## Crystals of space group I-4m2 that contain phosphorus: elastic constant C13 and lattice parameter a from calculation

The table lists the calculated elastic constant C13 and lattice parameter a of 12 crystals of space group I-4m2 that contain phosphorus, obtained at the PBEsol level with the unnamed plane-wave code. No calculation was needed for the mean atomic mass, which followed from each formula.

| crystal | C13 (GPa) | mean atomic mass (u) | a (Å) |
|---|---|---|---|
| In5Sb2P3 | 43.24 | 91.1 | 4.3392 |
| In5As2P3 | 48.74 | 81.7 | 4.2164 |
| Ga3Sb2P | 42.55 | 80.6 | 4.1613 |
| In2CuPSe2 | 53.41 | 80.4 | 4.1254 |
| In3AsP2 | 49.85 | 80.2 | 4.2085 |
| GaIn2As2P | 48.23 | 80.0 | 4.1509 |
| AlIn4As3P2 | 49.43 | 77.3 | 4.1863 |
| Ga2CuPSe2 | 59.82 | 65.3 | 3.8889 |
| Al2In3P5 | 58.33 | 55.3 | 4.0398 |
| Al2CuPSe2 | 62.91 | 51.1 | 3.8900 |
| AlGa4P5 | 61.49 | 46.1 | 3.8537 |
| Al5As2P3 | 61.35 | 37.8 | 3.9282 |

No crystal in the table exceeded the elastic constant C13 of Al2CuPSe2, which came to 62.91 GPa, and none fell below the 42.55 GPa of Ga3Sb2P. The mean atomic mass and the elastic constant C13 tended to move in opposite directions in this table. The tendency did not hold for In2CuPSe2 and GaIn2As2P. Although In2CuPSe2 had the higher mean atomic mass, 80.4 u against 80.0 u, its elastic constant C13 was higher (53.41 GPa against 48.23 GPa). The series Al2CuPSe2 62.91 GPa, Ga2CuPSe2 59.82 GPa, In2CuPSe2 53.41 GPa replaced one element by the next one down its group, and the elastic constant C13 dropped with each step. The mean atomic mass hardly separated Ga3Sb2P from In2CuPSe2 (80.6 u against 80.4 u). The elastic constant C13 did, at 42.55 GPa against 53.41 GPa. The calculations left open whether all of these crystals could be made. A few existed only as predictions on paper.